**Table of density of states near the Fermi level, net spin moment per atom and Fermi velocity for crystals with the Heusler structure**

GPAW calculations with PBEsol supplied the density of states near the Fermi level, net spin moment per atom and Fermi velocity of the 11 crystals with the Heusler structure tabulated below. The crystal structures had been relaxed with PBE before these calculations.

| crystal | DOS within 0.2 eV of the Fermi level (states/eV per atom) | net moment per atom (μB) | mean Fermi velocity (×10⁵ m/s) |
|---|---|---|---|
| Mn2CdHg | 0.6 | 0.00 | 4.15 |
| MnGaCo2 | 0.6 | 1.02 | 1.91 |
| MnNi2Sn | 0.7 | 1.01 | 4.45 |
| MnGaNi2 | 0.7 | 1.02 | 4.18 |
| MnInNi2 | 0.7 | 1.06 | 4.54 |
| MnTlNi2 | 0.7 | 1.07 | 4.53 |
| CoAg2Ru | 1.2 | 0.84 | 2.73 |
| AlCoAg2 | 1.2 | 0.34 | 2.59 |
| CoAg2Pb | 1.3 | 0.42 | 2.01 |
| CdFe2Hg | 1.9 | 0.00 | 1.40 |
| CdCo2Hg | 2.1 | 0.00 | 1.36 |

The Fermi velocity ranges from 1.36 ×10⁵ m/s for CdCo2Hg to 4.54 ×10⁵ m/s for MnInNi2. The Fermi velocity and the net spin moment per atom mostly rise together in this table. Mn2CdHg runs against this tendency: its Fermi velocity of 4.15 ×10⁵ m/s is higher than that of MnGaCo2 (1.91 ×10⁵ m/s), yet its net spin moment per atom, 0.00 μB, is smaller than the 1.02 μB of MnGaCo2. No uniform direction appears in the Fermi velocity down the group: MnGaNi2 4.18 ×10⁵ m/s, MnInNi2 4.54 ×10⁵ m/s, MnTlNi2 4.53 ×10⁵ m/s.